## Density of states near the Fermi level, mean nearest-neighbour distance and density across crystals of three elements

For 8 crystals of three elements, we calculated the density of states near the Fermi level, mean nearest-neighbour distance and density with r2SCAN, using the unnamed plane-wave code, and collect the results here. Mean atomic masses come from the chemical formulas, not from the calculations.

```
crystal,structure,mean atomic mass (u),DOS within 0.2 eV of the Fermi level (states/eV per atom),mean nearest-neighbour distance (Å),density (g/cm³)
ZnAgN,P6_3/mmc,62,0.10,2.2419,7.672
Sc5As4Se,I4/m,60,0.21,2.7013,4.896
MgSn2Sb2,R-3m,101,0.25,2.9726,5.897
Li3Ag3Sn2,Pmm2,73,0.25,2.8582,6.724
TaNb3C4,R-3m,63,0.35,2.2330,9.394
AlNiCu2,F-43m,53,0.39,2.4737,7.580
SrZn2Ag,P4/mmm,82,0.51,2.8441,6.258
Lu3Sc5Se,P-62m,92,1.04,3.0171,6.177
```

Looking across the table, mean nearest-neighbour distance and mean atomic mass mostly move together, a larger mean nearest-neighbour distance usually meaning a higher mean atomic mass. Sc5As4Se runs against this trend: its mean nearest-neighbour distance is larger than that of TaNb3C4 (2.7013 Å against 2.2330 Å), yet its mean atomic mass, at 60 u, is lower than the 63 u of TaNb3C4.